Here are 7 films that contain silver with their mean nearest-neighbour distance and surface energy. Every value comes from an r2SCAN calculation run in the unnamed plane-wave code.

```
crystal,crystal structure,film,mean nearest-neighbour distance (Å),surface energy (J/m²)
Ca3Ag3SbAs2(10-10),P-62m,6.2 Å,2.753,0.995
KAgSb2S4(100),C2,17.1 Å,2.526,0.073
AgPd3(100),I4/mmm,5.8 Å,2.748,1.553
Ag3Au2(0001),R-3m,11.8 Å,2.896,1.060
Ag2Mo3(100),C2/m,13.6 Å,2.522,2.600
Ga2AgAsSe2(100),I-4m2,6.0 Å,2.445,0.552
Al2CuAgTe4(100),I-42m,6.1 Å,2.525,0.738
```

Sorting the crystals by mean nearest-neighbour distance does not bring any clear order to their surface energies.